# Crystals that contain gold and their calculated mean nearest-neighbour distance, density of states near the Fermi level and density

For 8 crystals that contain gold, the mean nearest-neighbour distance, density of states near the Fermi level and density were calculated with rev-vdW-DF2 using Quantum ESPRESSO, and the results are collected in the table below. The mean atomic mass requires no calculation. It is obtained from the formula of each crystal. The present calculations say nothing about whether each crystal can be synthesised, and certain of them exist only on paper.

| crystal | structure | mean nearest-neighbour distance (Å) | DOS within 0.2 eV of the Fermi level (states/eV per atom) | mean atomic mass (u) | density (g/cm³) |
|---|---|---|---|---|---|
| LiTaAuCl6 | R3 | 2.429 | 0.6 | 66 | 4.75 |
| InAuO2 | P4mm | 2.207 | 0.6 | 86 | 10.12 |
| CoAuSb4 | C2/m | 2.780 | 0.6 | 124 | 8.98 |
| InAuSi | I4mm | 2.828 | 0.5 | 113 | 9.42 |
| AlAuAsCl | P3m1 | 2.516 | 0.4 | 84 | 5.08 |
| AuS2 | Fmmm | 2.355 | 1.0 | 87 | 6.54 |
| ScAuAsCl | P3m1 | 2.578 | 0.8 | 88 | 5.85 |
| CoAuAs4 | C2/m | 2.548 | 0.5 | 93 | 8.36 |

Of the crystals in the table, InAuSi has the largest mean nearest-neighbour distance (2.828 Å) and InAuO2 the smallest (2.207 Å). As a general tendency, rather than a rule, the crystals with a higher mean atomic mass are also those with a larger mean nearest-neighbour distance. InAuO2 departs from this tendency: its mean atomic mass is higher than that of LiTaAuCl6 (86 u against 66 u), yet its mean nearest-neighbour distance is smaller (2.207 Å against 2.429 Å).